### Mean nearest-neighbour distance and surface energy for a set of films that contain aluminium

For each of 10 films that contain aluminium, the table lists the mean nearest-neighbour distance and surface energy. These are computed values, obtained with PET-OMat-S as implemented in UPET.

```
crystal            crystal structure    film  mean nearest-neighbour distance (Å)  surface energy (J/m²)
GaAlN2(11-20)                   R-3m   5.9 Å                               1.9322                    2.1
LiAlS2(11-20)                   P3m1   7.5 Å                               2.2318                    0.3
Al2Ga2AsP3(11-20)                R3m   3.9 Å                               2.3278                    0.6
CrAlCo2(110)                 Heusler   6.0 Å                               2.3986                    2.3
Al4SbAsP2(11-20)                 R3m   8.1 Å                               2.4079                    0.6
Al3Ni2(11-20)                  P-3m1   6.0 Å                               2.4151                    1.6
AlAs(10-10)                 wurtzite  14.0 Å                               2.4515                    0.6
AlNi(110)                  CsCl type  14.3 Å                               2.4719                    1.6
Al5Ni2(11-20)                   R-3m   4.3 Å                               2.4884                    1.3
Al2GaSb3(11-20)                 P3m1   6.5 Å                               2.6848                    0.5
```

- Of the crystals in the table, CrAlCo2(110) has the highest surface energy (2.3 J/m²) and LiAlS2(11-20) the lowest (0.3 J/m²).
- In this table, the surface energy and the mean nearest-neighbour distance show no clear relation.
- Averaged over the 3 crystals that contain arsenic, the surface energy is 0.6 J/m². The remaining crystals give a mean of 1.4 J/m².